Results for point defects in crystals that contain zirconium: outward shift of the neighbours and density of states near the Fermi level

The values below were calculated, not measured. They cover outward shift of the neighbours and density of states near the Fermi level for 10 point defects in crystals that contain zirconium and were obtained with PBEsol in VASP 6.6.1.

| crystal | crystal structure | defect | mean outward shift of neighbours (Å) | DOS within 0.4 eV of the Fermi level (states/eV per atom) |
|---|---|---|---|---|
| Zr6CN5 | P-3m1 | N vacancy (site 1 of 3), cell of 35 atoms | 0.08 | 0.29 |
| ZrTiNbN3 | Imm2 | Nb vacancy, cell of 29 atoms | 0.07 | 0.37 |
| ZrTi3C3N | R3m | Zr vacancy, cell of 31 atoms | 0.06 | 0.22 |
| ZrHf3C2N2 | Pm | N vacancy (next to 4 Hf and 2 Zr), cell of 31 atoms | 0.06 | 0.23 |
| Zr2Hf2CN3 | R-3m | N vacancy (next to 6 Zr), cell of 31 atoms | 0.06 | 0.27 |
| ZrTiN2 | P4/mmm | Zr-on-Ti antisite, cell of 32 atoms | 0.05 | 0.38 |
| Zr3HfCN3 | R3m | N vacancy (site 1 of 3), cell of 31 atoms | 0.05 | 0.27 |
| ZrTa7C8 | I4/mmm | Ta vacancy (site 3 of 3), cell of 31 atoms | 0.05 | 0.26 |
| Zr2HfTiN4 | Pmm2 | Zr-on-Hf antisite, cell of 32 atoms | 0.03 | 0.34 |
| ZrHfN2 | P-6m2 | Zr-on-Hf antisite, −1.2% biaxial strain in the (0001) plane, cell of 36 atoms | 0.02 | 0.26 |

- The density of states near the Fermi level ranged from 0.22 states/eV per atom for the Zr vacancy in ZrTi3C3N to 0.38 states/eV per atom for the Zr-on-Ti antisite in ZrTiN2.
- The data gave no sign of a clear link between density of states near the Fermi level and outward shift of the neighbours.
- Crystals that contain carbon, 6 in all, averaged 0.26 states/eV per atom in density of states near the Fermi level, against 0.34 states/eV per atom for the remaining ones.